## Computed distance to the site's neighbours and density of states near the Fermi level across point defects in crystals that contain arsenic

Calculated distance to the site's neighbours and density of states near the Fermi level for 11 point defects in crystals that contain arsenic (PBE, VASP).

<table>
<tr><th>crystal</th><th>crystal structure</th><th>defect</th><th>mean distance to neighbours (Å)</th><th>DOS within 0.4 eV of the Fermi level (states/eV per atom)</th></tr>
<tr><td>Sr2AsH</td><td>P4/mmm</td><td>Te-doped, −1% biaxial strain in the (001) plane, cell of 32 atoms</td><td>3.397</td><td>0.09</td></tr>
<tr><td>Mg2CdAs2</td><td>P-4m2</td><td>12.5% Ag</td><td>3.104</td><td>0.20</td></tr>
<tr><td>SbAs4</td><td>C2/m</td><td>Si-doped, cell of 30 atoms</td><td>2.873</td><td>0.17</td></tr>
<tr><td>GaCoCuAs</td><td>Pmn2_1</td><td>Hg-doped, cell of 32 atoms</td><td>2.778</td><td>0.45</td></tr>
<tr><td>TaSiAs</td><td>P4/nmm</td><td>25% Zr</td><td>2.750</td><td>0.26</td></tr>
<tr><td>In2SbAs</td><td>P4mm</td><td>Te-doped, cell of 32 atoms</td><td>2.644</td><td>0.46</td></tr>
<tr><td>ZnSnAs2</td><td>R3m</td><td>7.14% Se</td><td>2.611</td><td>0.13</td></tr>
<tr><td>Ta2AsP</td><td>Imm2</td><td>20% Si, −1% biaxial strain in the (001) plane</td><td>2.572</td><td>0.26</td></tr>
<tr><td>PdAs2</td><td>Pa-3</td><td>Se-doped, cell of 24 atoms</td><td>2.550</td><td>0.29</td></tr>
<tr><td>BaRu2As2</td><td>I4/mmm</td><td>P-doped, cell of 25 atoms</td><td>2.314</td><td>0.41</td></tr>
<tr><td>GaInAsN</td><td>R3m</td><td>C-doped, cell of 28 atoms</td><td>1.971</td><td>0.13</td></tr>
</table>

In this table the density of states near the Fermi level and the distance to the site's neighbours show no clear relation. Of all entries, Te-doped Sr2AsH shows the largest distance to the site's neighbours (3.397 Å) and C-doped GaInAsN the smallest (1.971 Å).